The density of states near the Fermi level and change in volume per atom of point defects in crystals that contain titanium

Below you will find 7 point defects in crystals that contain titanium. Their density of states near the Fermi level and change in volume per atom were calculated with PBEsol, and Quantum ESPRESSO was the program used.

| crystal | crystal structure | defect | DOS within 0.4 eV of the Fermi level (states/eV per atom) | change in volume (%) |
|---|---|---|---|---|
| TiNbB4 | P6/mmm | Cl-doped, cell of 24 atoms | 0.32 | 6.777 |
| Ti5C2N3 | I4/mmm | 20% Hf | 0.31 | 5.487 |
| Ti2CN | R-3m | P-doped, cell of 28 atoms | 0.33 | 3.742 |
| HfTiN2 | P-3m1 | 25% C | 0.32 | 2.499 |
| Ti2Zn | I4/mmm | Cd-doped, cell of 27 atoms | 0.91 | 1.534 |
| Ti2Ga2PtRh | P-6m2 | 16.7% Nb | 0.56 | 0.701 |
| TiW2 | CdI2 type | Nb-doped, cell of 27 atoms | 0.86 | 0.363 |

Among these crystals, Cl-doped TiNbB4 has the largest change in volume per atom (6.777 %). The smallest value, 0.363 %, is found for Nb-doped TiW2. Next, compare change in volume per atom and density of states near the Fermi level. In this table, a larger change in volume per atom usually goes along with a lower density of states near the Fermi level. Exceptions do occur, such as Cl-doped TiNbB4 compared with Ti5C2N3 with 20% Hf. With 6.777 % against 5.487 %, Cl-doped TiNbB4 has the larger change in volume per atom, but its density of states near the Fermi level (0.32 states/eV per atom) is higher than that of Ti5C2N3 with 20% Hf (0.31 states/eV per atom).